Calculated effective hole mass, effective electron mass and formation energy for crystals of space group C2

This entry gives effective hole mass, effective electron mass and formation energy for 13 crystals of space group C2. The values come from PBE calculations in Quantum ESPRESSO.

| crystal | hole mass (mₑ) | electron mass (mₑ) | formation energy (eV/atom) |
|---|---|---|---|
| GeCO4 | 4.013 | 0.712 | -1.2473 |
| AlInN2O8 | 3.624 | 0.651 | -0.7172 |
| Si3Ge2O10 | 2.354 | 0.683 | -2.2889 |
| Al2B3Sb5 | 0.177 | 0.306 | 0.2675 |
| In2CdTe2Se2 | 0.191 | 0.103 | -0.4714 |
| CdHg5Te6 | 0.592 | 0.380 | -0.1376 |
| Si3GeO8 | 2.400 | 0.620 | -2.4867 |
| Zn2GeO3 | 1.819 | 0.812 | -1.2398 |
| MgSc3HfIn3O12 | 3.448 | 0.497 | -2.5412 |
| ZnGa4HgS8 | 0.475 | 0.206 | -0.6286 |
| Si3Pb2C5 | 0.537 | 0.316 | 0.4847 |
| Y2TaNbO8 | 1.839 | 3.174 | -3.2103 |
| YInSi2O7 | 2.537 | 0.474 | -2.7352 |

The highest formation energy is that of Si3Pb2C5, at 0.4847 eV/atom. The lowest formation energy is that of Y2TaNbO8, at -3.2103 eV/atom. The formation energy mostly runs against the effective hole mass. A larger effective hole mass tends to mean a lower formation energy. An example that breaks the trend is GeCO4, whose effective hole mass of 4.013 mₑ is larger than the 1.839 mₑ of Y2TaNbO8, but whose formation energy of -1.2473 eV/atom is higher than the -3.2103 eV/atom of Y2TaNbO8. AlInN2O8 against Si3Ge2O10 is likewise an exception. Effective hole mass: 3.624 mₑ for AlInN2O8, 2.354 mₑ for Si3Ge2O10. Formation energy: -0.7172 eV/atom for AlInN2O8, -2.2889 eV/atom for Si3Ge2O10. So AlInN2O8 has the larger effective hole mass but the higher formation energy.